Table of formation energy and volume per atom, calculated with PBE in the unnamed code, covering 12 crystals that contain tin. Unlike the other columns, the mean atomic mass follows from the formula alone.

```
crystal                    formation energy (eV/atom)  volume per atom (Å³)  mean atomic mass (u)
Si2SnO6 (C2)                                    -2.28                14.864                 30.10
CaSnO3 (cubic perovskite)                       -2.04                13.407                 41.36
MgSnN2 (P3m1)                                   -0.21                14.456                 42.76
TiSn3O8 (C222)                                  -1.91                13.610                 44.33
BaSrSnPbO6 (Pmm2)                               -1.87                15.188                 64.69
Si3Ge10Sn3 (Imm2)                                0.06                25.371                 72.92
LaGdGe2Sn2 (Pmm2)                               -0.52                26.925                113.14
GeSn4Te4Se (I4mm)                               -0.26                31.274                113.68
Sn2Pb2Se3S (I4/mmm)                             -0.49                28.287                115.10
NiAuSn2 (P-3m1)                                 -0.23                20.235                123.27
GeSnBi2Sb2Te8 (P2)                              -0.09                34.997                133.83
Hg5Sn (R32)                                      0.05                26.775                186.94
```

The largest volume per atom in the table is that of GeSnBi2Sb2Te8 (34.997 Å³), the smallest that of CaSnO3 (13.407 Å³). Where the volume per atom is larger, the mean atomic mass tends to be higher as well. Against the trend, LaGdGe2Sn2 has a mean atomic mass of 113.14 u, lower than the 123.27 u of NiAuSn2, even though its volume per atom of 26.925 Å³ is larger than the 20.235 Å³ of NiAuSn2. Matching volume per atom does not mean matching mean atomic mass here. LaGdGe2Sn2 (26.925 Å³) has a mean atomic mass of 113.14 u, Hg5Sn (26.775 Å³) one of 186.94 u. Calculations of this kind say nothing about whether each crystal can actually be made, and some of them are known only on paper.